## Calculated maximum atomic spin moment and gap between filled and empty levels of point defects in crystals that contain fluorine

Calculations with r2SCAN in VASP gave the maximum atomic spin moment and gap between filled and empty levels of 9 point defects in crystals that contain fluorine, which the table reports. The crystal structures were relaxed beforehand with PBEsol.

| crystal | crystal structure | defect | max. spin moment of an atom (μB) | gap between filled and empty levels (eV) |
|---|---|---|---|---|
| KBe2BO3F2 | R32 | Si-doped, cell of 36 atoms | 0.3 | 2.531 |
| KAlF4 | P4/mbm | F interstitial, cell of 25 atoms | 0.6 | 2.171 |
| CsHF2 | I4/mcm | Cu interstitial, cell of 33 atoms | 0.6 | 1.665 |
| LiVF3 | R3c | 25% Ti | 2.7 | 1.111 |
| PbF2 | Pnma | In-doped, cell of 24 atoms | 0.5 | 0.797 |
| FeF2 | P4_2/mnm | F vacancy, cell of 23 atoms | 3.7 | 0.592 |
| Mg4H7F | Amm2 | Ag-doped, cell of 24 atoms | 0.3 | 0.329 |
| Mg3NiF8 | P2/m | H interstitial, cell of 25 atoms | 1.4 | 0.211 |
| Cs2HfF6 | P-3m1 | Cs vacancy, cell of 26 atoms | 0.1 | 0.000 |

Of all entries, the F vacancy in FeF2 has the largest maximum atomic spin moment (3.7 μB) and the Cs vacancy in Cs2HfF6 the smallest maximum atomic spin moment (0.1 μB). In this set, the maximum atomic spin moment does not follow the gap between filled and empty levels in any clear way.